Calculated longitudinal speed of sound and maximum zone-centre phonon frequency without LO shift of crystals that contain niobium

The table below lists the calculated longitudinal speed of sound and maximum zone-centre phonon frequency without LO shift of 13 crystals that contain niobium, obtained with PET-OMAD-S in UPET.

| crystal | longitudinal speed of sound (km/s) | max. phonon at Γ, no LO shift (cm⁻¹) |
|---|---|---|
| NbVN2 (P-6m2) | 8.86 | 637.51 |
| Nb8CN7 (C2/m) | 7.86 | 726.55 |
| Nb3B2C (Amm2) | 7.32 | 1044.80 |
| Rb2NbSbO6 (Fm-3m) | 7.18 | 775.12 |
| TiNbWSi6 (P2) | 7.12 | 401.26 |
| NbW2CN2 (Amm2) | 6.64 | 657.01 |
| HfTaNbC3 (Imm2) | 6.35 | 647.87 |
| Ta5NbC6 (C2/m) | 6.12 | 695.64 |
| Ti2Nb4C3 (P-3m1) | 6.10 | 642.62 |
| Nb6AlP (Pm-3) | 5.55 | 299.26 |
| HfNb2Si3 (Cmmm) | 5.43 | 385.68 |
| HfTi2NbSi4 (Pmmm) | 5.37 | 384.07 |
| NbW2Mo (Imm2) | 5.08 | 254.03 |

Next, set maximum zone-centre phonon frequency without LO shift against longitudinal speed of sound. On the whole, the crystals with a higher maximum zone-centre phonon frequency without LO shift are those with a higher longitudinal speed of sound. Ta5NbC6 runs against this trend. Its maximum zone-centre phonon frequency without LO shift is higher than that of NbVN2 (695.64 cm⁻¹ against 637.51 cm⁻¹), yet its longitudinal speed of sound is lower (6.12 km/s against 8.86 km/s). Reading down the column, NbVN2 has the highest longitudinal speed of sound, 8.86 km/s, and NbW2Mo the lowest, 5.08 km/s. Averaged over the 3 crystals that contain nitrogen, the longitudinal speed of sound comes to 7.79 km/s, compared with 6.16 km/s for the rest.